For 12 films that contain silicon, the ionisation energy, minimum direct gap and electron affinity were calculated at the PBE+D3(BJ) level using GPAW. The results are collected in the following table. These calculations start from structures relaxed with PBE.

| crystal | crystal structure | film | ionisation energy (eV) | minimum direct gap (eV) | electron affinity (eV) |
|---|---|---|---|---|---|
| SiC(110) | zinc blende | 10.8 Å, H-capped | 5.1 | 1.901 | 3.265 |
| Si2SO3(0001) | – | 7 Å, S at the surface | 6.8 | 2.935 | 3.884 |
| SiGeN2O(010) | Cc | 8.6 Å | 6.4 | 2.357 | 4.066 |
| SiGeO4(110) | C222_1 | 15.2 Å | 8.2 | 4.144 | 4.092 |
| SiPb(11-20) | wurtzite | 8.8 Å | 4.5 | 0.645 | 4.145 |
| Cd2Si2BiAs3(11-20) | – | 8 Å, Bi at the surface | 4.4 | 0.427 | 4.164 |
| ZnSiN2(11-20) | R3m | 9.3 Å | 5.4 | 1.151 | 4.257 |
| SiS2(110) | I-42d | 12.0 Å | 6.8 | 2.499 | 4.307 |
| Cd2Si2SbAs3(11-20) | – | 8 Å, Sb at the surface | 4.7 | 0.440 | 4.424 |
| CdSiAs2(11-20) | – | 8 Å, As at the surface | 4.9 | 0.528 | 4.519 |
| SiO2(110) | C222_1 | 13.2 Å | 6.5 | 1.622 | 4.879 |
| SnSiO4(100) | P-42_1m | 9.1 Å | 7.4 | 1.868 | 5.516 |

As a rule, though not without exception, a crystal with a higher ionisation energy also has a larger minimum direct gap. Compare SiO2(110) and SiC(110): the ionisation energy is 6.5 eV for SiO2(110) and 5.1 eV for SiC(110), so SiO2(110) has the higher ionisation energy. Its minimum direct gap, however, is smaller: 1.622 eV against 1.901 eV. The tendency fails for SnSiO4(100) and SiGeN2O(010) too. Although the ionisation energy of SnSiO4(100), 7.4 eV, is higher than that of SiGeN2O(010), 6.4 eV, the minimum direct gap of SnSiO4(100), 1.868 eV, is smaller than that of SiGeN2O(010), 2.357 eV.